**Computed values of minimum optical phonon frequency, band gap and maximum zone-centre phonon frequency without LO shift for crystals of space group Cmcm**

The 7 crystals of space group Cmcm in the table below are compared by their minimum optical phonon frequency, band gap and maximum zone-centre phonon frequency without LO shift, which were computed with VASP at the PBEsol level.

```
crystal,min. optical phonon at Γ (cm⁻¹),band gap (eV),"max. phonon at Γ, no LO shift (cm⁻¹)"
NaNbO3,-155.17,1.786,902
TiSiO4,-69.37,1.644,995
CsInCl2,-54.66,1.424,160
K2AuAs,43.64,0.914,216
HfSi2,114.85,0.000,447
ZrNi,119.58,0.000,223
YSi,151.07,0.000,350
```

In most cases, the crystals with a larger band gap are the ones whose minimum optical phonon frequency is lower, so the two properties tend to change in opposite directions. It is known that PBEsol tends to give band gaps that are smaller than those measured. The negative numbers in the phonon table should be read as imaginary frequencies. Where they appear, the structure is not stable in the form we calculated.